Band gaps of crystals of space group P2 from calculation

Using GPAW with HSE06@PBE, the band gaps were calculated for 10 crystals of space group P2, and the table below presents them side by side. It should be kept in mind that the geometries come from a prior relaxation with r2SCAN. The column for mean atomic mass stands apart from the rest, because it is determined by the formula rather than obtained from the calculations.

| crystal | mean atomic mass (u) | band gap (eV) |
|---|---|---|
| Hg6TeSe3S2 | 136 | 1.160 |
| Hf2N2O | 80 | 3.315 |
| HfSn3O8 | 55 | 4.069 |
| HfSi2SnO8 | 40 | 5.437 |
| LuTa2InO8 | 65 | 5.515 |
| LuYTaNbO8 | 55 | 5.615 |
| Lu2TaNbO8 | 63 | 5.643 |
| Si3SnO8 | 28 | 5.840 |
| HfSiO4 | 45 | 6.329 |
| ZrSiGeO6 | 32 | 6.382 |

The two ends of the table in band gap are ZrSiGeO6, with 6.382 eV, and Hg6TeSe3S2, with 1.160 eV, the former having the largest band gap and the latter the smallest band gap. On the whole, the band gap and the mean atomic mass move in opposite directions: where the band gap is larger, the mean atomic mass is mostly lower, with some exceptions. A counterexample is provided by Lu2TaNbO8, whose band gap of 5.643 eV is larger than the 5.437 eV of HfSi2SnO8, while its mean atomic mass (63 u) is nevertheless higher than the 40 u of HfSi2SnO8. Another case runs against the tendency too. The band gap of LuTa2InO8 is larger than that of HfSn3O8, 5.515 eV as against 4.069 eV, but LuTa2InO8 shows a higher mean atomic mass, 65 u as opposed to 55 u. Grouping the table in two, the 4 crystals that contain silicon reach a mean band gap of 5.997 eV, and the other crystals one of 4.220 eV.